Below are 8 magnesium-doped crystals with their density of states near the Fermi level, substitution energy and change in volume per atom, all computed with PBEsol using VASP 6.6.1.

```json
[
  {"crystal": "Al2In2PN3", "crystal structure": "Pmm2", "defect": "Mg-doped, cell of 32 atoms", "DOS within 0.4 eV of the Fermi level (states/eV per atom)": 0.099, "substitution energy (eV)": 0.4, "change in volume (%)": 0.686},
  {"crystal": "Au2PbP2", "crystal structure": "Cmcm", "defect": "Mg-doped, cell of 30 atoms", "DOS within 0.4 eV of the Fermi level (states/eV per atom)": 0.310, "substitution energy (eV)": -0.1, "change in volume (%)": 0.761},
  {"crystal": "GaInTe2", "crystal structure": "R-3m", "defect": "Mg-doped, cell of 28 atoms", "DOS within 0.4 eV of the Fermi level (states/eV per atom)": 0.397, "substitution energy (eV)": -0.9, "change in volume (%)": -0.731},
  {"crystal": "CsBi2", "crystal structure": "cubic Laves", "defect": "Mg-doped, cell of 24 atoms", "DOS within 0.4 eV of the Fermi level (states/eV per atom)": 0.449, "substitution energy (eV)": 0.3, "change in volume (%)": -0.903},
  {"crystal": "Li", "crystal structure": "hcp", "defect": "Mg-doped, cell of 48 atoms", "DOS within 0.4 eV of the Fermi level (states/eV per atom)": 0.464, "substitution energy (eV)": -0.1, "change in volume (%)": -0.007},
  {"crystal": "TiSb2", "crystal structure": "I4/mcm", "defect": "Mg-doped, cell of 24 atoms", "DOS within 0.4 eV of the Fermi level (states/eV per atom)": 0.481, "substitution energy (eV)": 1.4, "change in volume (%)": 1.934},
  {"crystal": "Cu3Ag2Se4", "crystal structure": "P-43m", "defect": "Mg-doped, cell of 36 atoms", "DOS within 0.4 eV of the Fermi level (states/eV per atom)": 0.612, "substitution energy (eV)": -2.4, "change in volume (%)": -0.019},
  {"crystal": "ScAg", "crystal structure": "CsCl type", "defect": "Mg-doped, cell of 32 atoms", "DOS within 0.4 eV of the Fermi level (states/eV per atom)": 1.046, "substitution energy (eV)": 0.6, "change in volume (%)": 0.796}
]
```

The change in volume per atom ranges from -0.903 % for Mg-doped CsBi2 to 1.934 % for Mg-doped TiSb2. Sorting by change in volume per atom roughly sorts by substitution energy as well, with higher substitution energies mostly among crystals of larger change in volume per atom. The tendency fails for Mg-doped Cu3Ag2Se4 compared with Mg-doped CsBi2. Its change in volume per atom is larger (-0.019 % against -0.903 %), but its substitution energy is lower (-2.4 eV against 0.3 eV). The defects are neutral, and their energies are for atoms exchanged with the pure elements.